**Crystals of space group Pnnm that contain tin: calculated lattice parameter c, mean nearest-neighbour distance, density of states near the Fermi level and density**

The table below lists lattice parameter c, mean nearest-neighbour distance, density of states near the Fermi level and density for 6 crystals of space group Pnnm that contain tin. All values were calculated with PBE in Quantum ESPRESSO.

| crystal | c (Å) | mean nearest-neighbour distance (Å) | DOS within 0.2 eV of the Fermi level (states/eV per atom) | density (g/cm³) |
|---|---|---|---|---|
| CuAuSn2 | 4.3838 | 2.7189 | 0.34 | 9.568 |
| NiCuSn2 | 4.0578 | 2.6076 | 0.43 | 8.173 |
| CuPtSn2 | 4.2523 | 2.6834 | 0.39 | 10.280 |
| CuAgSn2 | 4.3734 | 2.7201 | 0.35 | 7.877 |
| CuPdSn2 | 4.1705 | 2.7036 | 0.38 | 8.457 |
| CoCuSn2 | 3.9869 | 2.5845 | 0.60 | 8.291 |

- The lattice parameter c is largest for CuAuSn2 (4.3838 Å) and smallest for CoCuSn2 (3.9869 Å).
- Crystals with a larger lattice parameter c tend to have a lower density of states near the Fermi level.
- An exception appears for CuPtSn2 and CuPdSn2, where CuPtSn2 has the larger lattice parameter c (4.2523 Å against 4.1705 Å) but a higher density of states near the Fermi level (0.39 states/eV per atom against 0.38 states/eV per atom).